The density, formation energy and volume per atom of crystals that contain tin

For this report I calculated the density, formation energy and volume per atom of 20 crystals that contain tin, using PBEsol in GPAW, and the results are gathered in the table below. Unlike the other columns, the mean atomic mass comes straight from the formula rather than from the calculations.

| crystal | mean atomic mass (u) | density (g/cm³) | formation energy (eV/atom) | volume per atom (Å³) |
|---|---|---|---|---|
| Au3SnBi2 (C2/m) | 187.93 | 13.269 | 0.0221 | 23.5 |
| In3CuAu2Sn6 (P3m1) | 126.18 | 8.581 | −0.0475 | 24.4 |
| Cs2GeSnI6 (Fm-3m) | 121.86 | 4.712 | −1.0941 | 42.9 |
| Sn3Sb2 (Pn-3m) | 119.93 | 5.712 | 0.2072 | 34.9 |
| GeSn3Te4 (R3m) | 117.39 | 6.503 | −0.2199 | 30.0 |
| InSn (Fd-3m) | 116.76 | 7.529 | 0.0024 | 25.8 |
| CdCu4HgSn2Te8 (Amm2) | 114.09 | 6.442 | −0.1506 | 29.4 |
| LiSnBi (half-Heusler) | 111.54 | 6.011 | −0.0853 | 30.8 |
| InAg6Sn (P-6m2) | 110.09 | 10.196 | −0.0574 | 17.9 |
| Ge2SnTe3 (P1) | 107.80 | 6.479 | −0.1500 | 27.6 |
| NiSn (P6/mmm) | 88.70 | 8.782 | −0.2827 | 16.8 |
| PdSnS2 (Imma) | 72.31 | 5.742 | −0.4313 | 20.9 |
| MnAg2SnS4 (I-42m) | 64.70 | 4.759 | −0.3029 | 22.6 |
| Si4Ge5Sn (Cm) | 59.42 | 4.348 | 0.0408 | 22.7 |
| Cu2ZnSnS4 (Pmn2_1) | 54.93 | 4.680 | −0.4901 | 19.5 |
| GeSn2N4 (P2_1/m) | 52.30 | 5.732 | 0.1203 | 15.1 |
| Ge3Sn3N8 (P-6) | 49.01 | 5.723 | 0.0672 | 14.2 |
| TiSnO3 (I4/m) | 42.91 | 5.061 | −2.3662 | 14.1 |
| GeSnO4 (F-43m) | 42.56 | 2.844 | −1.3585 | 24.9 |
| GeSnO4 (Pnc2) | 42.56 | 6.686 | −1.7070 | 10.6 |

Broadly speaking, the mean atomic mass and the volume per atom rise together, though there are some exceptions. NiSn goes against this. Its mean atomic mass is higher than that of GeSnO4 (F-43m) (88.70 u against 42.56 u), yet its volume per atom is smaller (16.8 Å³ against 24.9 Å³).